Electron affinity, minimum direct gap and ionisation energy of films with (100) faces

The table below lists the electron affinity, minimum direct gap and ionisation energy of 11 films with (100) faces, all calculated with LDA in CP2K 2026.2. The geometry of each crystal comes from an earlier relaxation with PBEsol.

| crystal | crystal structure | film | electron affinity (eV) | minimum direct gap (eV) | ionisation energy (eV) |
|---|---|---|---|---|---|
| La5As4P(100) | Immm | 4.3 Å | 2.787 | 0.850 | 3.59 |
| Si2Ge3Sn(100) | I-4m2 | 4.1 Å, H-capped | 3.115 | 1.466 | 4.58 |
| In3SbP2(100) | I-4m2 | 8.6 Å | 4.249 | 0.623 | 4.87 |
| Te8Se(100) | C2 | 11.1 Å | 4.442 | 0.600 | 5.04 |
| Zn5TeSeS3(100) | Imm2 | 3.9 Å | 3.379 | 1.785 | 5.16 |
| GaInTeS(100) | Pmn2_1 | 6.1 Å | 4.954 | 0.445 | 5.23 |
| AlIn2As3(100) | Imm2 | 4.2 Å | 3.739 | 1.709 | 5.35 |
| Al3In2As5(100) | Imm2 | 4.1 Å | 3.774 | 1.744 | 5.52 |
| NaN3(100) | C2/m | 11.8 Å | 1.757 | 4.121 | 5.78 |
| GaAlN2(100) | P-4m2 | 14.1 Å | 3.867 | 2.299 | 5.93 |
| SiGeN2O(100) | P2_1 | 9.6 Å | 4.269 | 3.036 | 7.17 |

- Of all the crystals listed, SiGeN2O(100) has the highest ionisation energy (7.17 eV) and La5As4P(100) the lowest (3.59 eV).
- On the whole, crystals with a higher ionisation energy also have a larger minimum direct gap, though the pattern is not without exceptions.
- GaInTeS(100) does not fit this tendency: its ionisation energy is higher than that of Si2Ge3Sn(100) (5.23 eV against 4.58 eV), yet its minimum direct gap is smaller (0.445 eV against 1.466 eV).
- The 3 crystals that contain nitrogen have a mean ionisation energy of 6.29 eV, the others one of 4.92 eV.